This table gives calculated Poisson's ratio and band gap for 13 crystals of space group P-4m2. The calculations used PBEsol and were run in GPAW.

```
crystal    Poisson's ratio  band gap (eV)
Hg4Te3Se            0.3598           0.00
Ge3C                0.2513           0.00
InAgSe2             0.3808           0.00
HgCdTe2             0.3485           0.00
CuInS2              0.3474           0.00
SiGe2Pb             0.2755           0.00
Li2Zn2SbP           0.2231           0.25
NaLiHgTe2           0.3303           0.39
NaZnCuTe2           0.4079           0.44
AlBP2               0.2359           0.51
AlIn5P6             0.2914           0.89
InAlN2              0.2979           1.11
MgCdS2              0.3656           2.03
```

Values of the Poisson's ratio extend from 0.4079 in the case of NaZnCuTe2 to 0.2231 in the case of Li2Zn2SbP. Within this set, the band gap does not follow the Poisson's ratio in any recognizable way. The band gap of Hg4Te3Se is 0.00 eV, that of MgCdS2 is 2.03 eV, even though their Poisson's ratio is nearly identical (0.3598 and 0.3656). Band gaps calculated with PBEsol are usually smaller than measured ones.